The elastic constant C12, elastic constant C33 and maximum zone-centre phonon frequency without LO shift shown below for 11 crystals of three elements were calculated with SevenNet-l3i5, with every run done in SevenNet.

| crystal | C12 (GPa) | C33 (GPa) | max. phonon at Γ, no LO shift (cm⁻¹) |
|---|---|---|---|
| GaInBi2 (P4_2/nmc) | 24 | 33.17 | 114.4 |
| AlCuAu2 (I-4m2) | 157 | 150.16 | 172.7 |
| Na2OsSe4 (P-62m) | 28 | 33.40 | 231.8 |
| CoCu3Sn4 (P-3m1) | 94 | 134.14 | 234.5 |
| Al2Co9Ge (P-3m1) | 114 | 319.85 | 298.8 |
| Zr4SeS7 (R3m) | 23 | 77.46 | 327.2 |
| Al3NiAg (P3m1) | 95 | 157.13 | 348.2 |
| ZnCu2O3 (P-3m1) | 167 | 255.44 | 442.3 |
| In6AsN5 (P31m) | 82 | 166.47 | 499.1 |
| HfMnO3 (R3c) | 138 | 220.14 | 722.5 |
| ZnSiN2 (R3m) | 130 | 356.17 | 1022.1 |

On the whole, the higher the maximum zone-centre phonon frequency without LO shift, the higher the elastic constant C33. The trend has exceptions. In6AsN5 has a higher maximum zone-centre phonon frequency without LO shift than Al2Co9Ge (499.1 cm⁻¹ against 298.8 cm⁻¹), yet its elastic constant C33, 166.47 GPa, is lower than that of Al2Co9Ge, 319.85 GPa. ZnSiN2 has the highest maximum zone-centre phonon frequency without LO shift in the set, at 1022.1 cm⁻¹, while the lowest maximum zone-centre phonon frequency without LO shift belongs to GaInBi2, at 114.4 cm⁻¹.